**Overview of films with (010) faces with calculated net spin moment per atom and work function**

We calculate the net spin moment per atom and work function of 9 films with (010) faces with PBE, using GPAW, and collect the values in the table below.

| crystal | crystal structure | film | net moment per atom (μB) | work function (eV) |
|---|---|---|---|---|
| Co2Si(010) | Pnma | 3.7 Å | 0.81 | 4.792 |
| FeSb2(010) | Pnnm | 16.3 Å | 0.40 | 4.714 |
| NbMnB2(010) | Amm2 | 6.4 Å | 0.38 | 4.396 |
| VO2(010) | Pnma | 7.7 Å | 0.33 | 4.781 |
| TaVSe4(010) | Cmmm | 8.9 Å | 0.30 | 5.093 |
| Ti4GaCdSi2(010) | – | 10 Å, Cd at the surface | 0.21 | 4.215 |
| TiVO4(010) | Cmmm | 13.2 Å | 0.17 | 5.464 |
| HfTi2NbSi4(010) | – | 10 Å, Nb at the surface | 0.06 | 4.094 |
| Al3CoNi2(010) | Cmmm | 12.3 Å | 0.00 | 4.854 |

In this table, the net spin moment per atom and the work function show no clear relation. Averaged over the 3 crystals that contain vanadium, the work function is 5.113 eV, compared with 4.511 eV for the rest.